Calculations with PBEsol in FLEUR MaX-R8.1 give the effective electron mass and band gap of the 7 crystals of space group R-3m listed in the table below. Before these calculations were made, the structures were relaxed with HSE06, a different method. One column stands apart: the mean atomic mass is fixed by the formula and is not a result of the calculations. Measured band gaps are usually larger than those obtained with PBEsol.

| crystal | mean atomic mass (u) | electron mass (mₑ) | band gap (eV) |
|---|---|---|---|
| LiScO2 | 21.0 | 0.6 | 3.776 |
| LiGaO2 | 27.2 | 0.3 | 2.772 |
| AlCuO2 | 30.6 | 0.7 | 1.896 |
| NaGaO2 | 31.2 | 0.3 | 1.246 |
| LiInO2 | 38.4 | 0.3 | 2.388 |
| LiInS2 | 46.5 | 0.5 | 1.648 |
| GaAgO2 | 52.4 | 0.3 | 0.619 |

The band gap spans a range from 0.619 eV for GaAgO2 up to 3.776 eV for LiScO2. The band gap tends to run against the mean atomic mass. Crystals whose mean atomic mass is higher mostly show a smaller band gap, though not in every case. The tendency does not hold for LiInO2 and AlCuO2. Here the crystal with the higher mean atomic mass, LiInO2 (38.4 u against 30.6 u), has the larger band gap: 2.388 eV against 1.896 eV.